Computed band gap and volume per atom for crystals of space group Cmcm that contain nitrogen

The table below lists 6 crystals of space group Cmcm that contain nitrogen with their band gap and volume per atom, all calculated with WC in SIESTA.

```
crystal	band gap (eV)	volume per atom (Å³)
Ca2InN	0.0	21.4
Ca2AuN	0.0	19.1
VPb3N3	0.0	18.3
Ca3VN3	0.6	15.5
Ta3N5	1.1	12.7
Mg3VN3	0.5	12.0
```

There is a tendency for the volume per atom to be smaller where the band gap is larger. An exception to this is Ca3VN3 compared with Mg3VN3. Its band gap is larger (0.6 eV against 0.5 eV), and still its volume per atom (15.5 Å³) is larger than that of Mg3VN3 (12.0 Å³). WC band gaps are usually smaller than measured values.